**The maximum atomic spin moment and formation energy of crystals that contain oxygen**

This table covers 8 crystals that contain oxygen. The maximum atomic spin moment and formation energy shown for each were computed with r2SCAN, and the runs were done in VASP 6.6.1.

| crystal | max. spin moment of an atom (μB) | formation energy (eV/atom) |
|---|---|---|
| LaTiO3 (P3m1) | 0.90 | −3.187 |
| TiVPb2O6 (P4/mmm) | 1.04 | −2.341 |
| Mn2CdO4 (I4_1/a) | 3.75 | −1.891 |
| TaNbV2O8 (C222) | 1.85 | −2.860 |
| TiTa2CrO8 (Imm2) | 2.97 | −3.018 |
| Hf2TiNbO8 (Cmm2) | 0.59 | −3.465 |
| VWO5 (Pmn2_1) | 0.93 | −2.404 |
| InFeO3 (R3c) | 4.14 | −1.698 |

The formation energy is highest for InFeO3, with −1.698 eV/atom, and lowest for Hf2TiNbO8, with −3.465 eV/atom. As a rule, the formation energy is higher where the maximum atomic spin moment is larger, with some exceptions. One exception is TiTa2CrO8, with a maximum atomic spin moment of 2.97 μB and a formation energy of −3.018 eV/atom, compared with TiVPb2O6, with a maximum atomic spin moment of 1.04 μB and a formation energy of −2.341 eV/atom. Its maximum atomic spin moment is larger, but its formation energy is lower. Taking only the 4 crystals that contain titanium, the mean formation energy is −3.003 eV/atom. The remaining crystals average −2.213 eV/atom.